# Point defects in crystals that contain tellurium and their calculated distance to the site's neighbours and maximum gap near the Fermi level

In this exercise we examine 10 point defects in crystals that contain tellurium. The table reports their distance to the site's neighbours and maximum gap near the Fermi level, each calculated with rev-vdW-DF2 as implemented in VASP 6.6.1.

```
crystal     crystal structure                      defect  mean distance to neighbours (Å)  max. gap near the Fermi level (eV)
GeSb2Te4                  R3m  Pb-doped, cell of 28 atoms                             3.19                                0.22
Ge2As2Te5               P-3m1  Ga-doped, cell of 36 atoms                             2.97                                0.22
SnBi4Te7                P-3m1                      25% Pb                             3.22                                0.23
ScGe2SbTe5               P3m1                       5% Bi                             3.02                                0.26
W2TeS3                   P3m1   P-doped, cell of 24 atoms                             2.45                                0.29
Mo4Te5S3                   Cm   I-doped, cell of 24 atoms                             2.80                                0.30
WMoTeS3                  P3m1  As-doped, cell of 24 atoms                             2.56                                0.32
WMoTeSe3                 P3m1                     5.56% I                             2.78                                0.34
WTeSe                   P-6m2  In-doped, cell of 24 atoms                             2.73                                0.46
W4TeSe6S                 P3m1   I-doped, cell of 48 atoms                             2.77                                0.55
```

A general tendency may be observed here: the larger the maximum gap near the Fermi level, the smaller, as a rule, the distance to the site's neighbours. Consider, as a counterexample, WMoTeSe3 with 5.56% I and P-doped W2TeS3. The maximum gap near the Fermi level is 0.34 eV for WMoTeSe3 with 5.56% I and 0.29 eV for P-doped W2TeS3, whereas the distance to the site's neighbours is 2.78 Å and 2.45 Å, so the distance to the site's neighbours of WMoTeSe3 with 5.56% I is larger despite its larger maximum gap near the Fermi level. I-doped W4TeSe6S and As-doped WMoTeS3 provide another counterexample. With 0.55 eV against 0.32 eV, I-doped W4TeSe6S has the larger maximum gap near the Fermi level of the two, but its distance to the site's neighbours, 2.77 Å, is larger than the value of 2.56 Å for As-doped WMoTeS3.